## Calculated change in volume per atom, substitution energy and distance to the site's neighbours of silicon-doped crystals that contain phosphorus

The table below lists the change in volume per atom, substitution energy and distance to the site's neighbours I have calculated so far for 7 silicon-doped crystals that contain phosphorus, using PET-OMat-S+D3(BJ) in UPET 0.3.1.

<table>
<tr><th>crystal</th><th>crystal structure</th><th>defect</th><th>change in volume (%)</th><th>substitution energy (eV)</th><th>mean distance to neighbours (Å)</th></tr>
<tr><td>AlGa3P4</td><td>P-43m</td><td>Si-doped, cell of 32 atoms</td><td>−0.8</td><td>0.93</td><td>2.28</td></tr>
<tr><td>AlGa2P3</td><td>P6_3mc</td><td>Si-doped, cell of 36 atoms</td><td>0.9</td><td>2.25</td><td>2.38</td></tr>
<tr><td>AlGa5As3P3</td><td>Cm</td><td>Si-doped, cell of 36 atoms</td><td>−0.1</td><td>1.19</td><td>2.36</td></tr>
<tr><td>In4As3P</td><td>P-43m</td><td>Si-doped, cell of 32 atoms</td><td>0.4</td><td>1.31</td><td>2.57</td></tr>
<tr><td>ZnSnP2</td><td>I-42d</td><td>Si-doped, cell of 32 atoms</td><td>−2.2</td><td>−0.31</td><td>2.28</td></tr>
<tr><td>Al2GaB3P3N3</td><td>P-62m</td><td>Si-doped, cell of 36 atoms</td><td>−2.7</td><td>−0.44</td><td>1.70</td></tr>
<tr><td>GaAlP2</td><td>P-4m2</td><td>Si-doped, cell of 32 atoms</td><td>−0.9</td><td>0.59</td><td>2.28</td></tr>
</table>

On the whole, a larger change in volume per atom is mostly found in the crystals whose distance to the site's neighbours is larger. The trend fails for Si-doped In4As3P and Si-doped AlGa2P3. Si-doped In4As3P leads in distance to the site's neighbours, 2.57 Å to 2.38 Å, and yet its change in volume per atom of 0.4 % is smaller than the 0.9 % of Si-doped AlGa2P3. Of the crystals in the table, Si-doped In4As3P has the largest distance to the site's neighbours (2.57 Å) and Si-doped Al2GaB3P3N3 the smallest distance to the site's neighbours (1.70 Å).

All defects I consider are neutral. Their energies refer to atoms exchanged with the pure elements.